## Calculated volume per atom, minimum direct gap and density of crystals of space group Pm-3m

For 7 crystals of space group Pm-3m, the volume per atom, minimum direct gap and density were computed with HSE06. The program used was the unnamed code. The table summarises the results.

```
crystal   volume per atom (Å³)  minimum direct gap (eV)  density (g/cm³)
SrCd3O4                  14.00                    1.685             7.25
CaCd3O4                  13.18                    2.419             6.95
Sr3PbO4                  17.22                    2.171             6.44
Sr3CdO4                  16.07                    2.135             5.67
Sr3MgO4                  15.59                    3.544             4.68
Sr3CaO4                  16.36                    4.862             4.66
Mg4TeSe3                 21.92                    2.012             4.37
```

In most cases, a crystal whose density is higher has a volume per atom that is smaller. Not every crystal fits this picture. For Sr3PbO4 the density is 6.44 g/cm³, which is higher than the 4.68 g/cm³ of Sr3MgO4, but for Sr3MgO4 the volume per atom is 15.59 Å³, and that of Sr3PbO4, 17.22 Å³, is larger.

Although each atom of Sr3PbO4 takes up more room than each atom of Sr3MgO4, Sr3PbO4 has the higher density. This follows from the mean atomic masses: 67 u for Sr3PbO4 against 44 u for Sr3MgO4. Density equals mean atomic mass divided by volume per atom, and here the larger mass outweighs the larger volume. The 3 crystals that contain cadmium have a mean volume per atom of 14.42 Å³, while the others have a mean of 17.77 Å³.